Change in volume per atom and distance to the site's neighbours of point defects in crystals that contain antimony

The table below lists the change in volume per atom and distance to the site's neighbours of 16 point defects in crystals that contain antimony, all of which I calculated with r2SCAN in GPAW 26.7.0.

```
crystal      crystal structure                      defect  change in volume (%)  mean distance to neighbours (Å)
Al3SbAsP                  P3m1                    16.7% Si                 -0.23                             2.47
NbFeSb            half-Heusler  Ge-doped, cell of 24 atoms                 -1.26                             2.53
In4Sb3As                 P-43m                      25% Sn                  3.07                             2.85
Tl3SbTe3                   R3m                    16.7% Zn                  1.79                             3.86
Y4Sb2S3                  P-6m2                      25% Ge                 -0.97                             3.00
AlIn2SbAs2                P3m1                    12.5% Cd                 -0.72                             2.65
Sb3AsSe3                   R3m   S-doped, cell of 28 atoms                 -1.30                             2.33
In3SbAsP                    Cm                       25% S                 -1.08                             2.68
Al3Ga3SbAs5               P3m1                    16.7% Ge                  0.93                             2.53
ZnSnSb2                  I-42d                      25% Ag                  1.00                             2.69
In2Au2BiSb               P-4m2                      25% Sn                  0.83                             2.85
Ag3Sb                     Pmm2                    16.7% Mg                  1.41                             3.03
GaBSb2                     R3m                    12.5% Ge                 -3.80                             2.32
AlIn3SbAsP2                 Pm                    16.7% Zn                 -3.65                             2.51
AlIn2Sb3                 I-4m2                      25% Ge                 -1.25                             2.74
CdSb                      Pbca                    12.5% Al                 -0.66                             2.86
```

I see a general tendency for the distance to the site's neighbours to be larger in crystals whose change in volume per atom is larger. The distance to the site's neighbours of Al3SbAsP with 16.7% Si is smaller than that of AlIn2Sb3 with 25% Ge (2.47 Å against 2.74 Å), even though Al3SbAsP with 16.7% Si has the larger change in volume per atom (-0.23 % against -1.25 %). Another case that does not fit is Al3Ga3SbAs5 with 16.7% Ge compared with Y4Sb2S3 with 25% Ge. With 0.93 % against -0.97 %, Al3Ga3SbAs5 with 16.7% Ge has the larger change in volume per atom, and still its distance to the site's neighbours of 2.53 Å is smaller than the 3.00 Å I obtain for Y4Sb2S3 with 25% Ge. The change in volume per atom ranges from -3.80 % for GaBSb2 with 12.5% Ge to 3.07 % for In4Sb3As with 25% Sn.